For 6 crystals that contain aluminium we calculated the isotopically pure lattice thermal conductivity at 300 K and mean nearest-neighbour distance with PET-OMat-S+D3(BJ), using UPET 0.3.1, and the results are collected in the table below.

| crystal | structure | lattice thermal conductivity at 300 K, single isotopes (W/(m K)) | mean nearest-neighbour distance (Å) |
|---|---|---|---|
| Al5InSb6 | C222 | 15.44 | 2.6784 |
| ZnAl2Se4 | spinel | 8.61 | 2.4769 |
| Al2InAsP2 | Imm2 | 23.44 | 2.4057 |
| AlGa2AsP2 | Cm | 30.42 | 2.3724 |
| Al2BAs3 | P3m1 | 32.16 | 2.2647 |
| ZnAl2O4 | spinel | 27.07 | 1.9276 |

At one end of the range sits Al2BAs3, whose isotopically pure lattice thermal conductivity at 300 K is 32.16 W/(m K), and at the other end sits ZnAl2Se4, with 8.61 W/(m K). The isotopically pure lattice thermal conductivity at 300 K tends to run against the mean nearest-neighbour distance, being lower for most crystals whose mean nearest-neighbour distance is larger. A counterexample is Al5InSb6, whose mean nearest-neighbour distance (2.6784 Å) is larger than that of ZnAl2Se4 (2.4769 Å) but whose isotopically pure lattice thermal conductivity at 300 K (15.44 W/(m K)) is higher than the value for ZnAl2Se4 (8.61 W/(m K)). The mean isotopically pure lattice thermal conductivity at 300 K is 28.67 W/(m K) among the 3 crystals that contain arsenic and 17.04 W/(m K) among those that do not.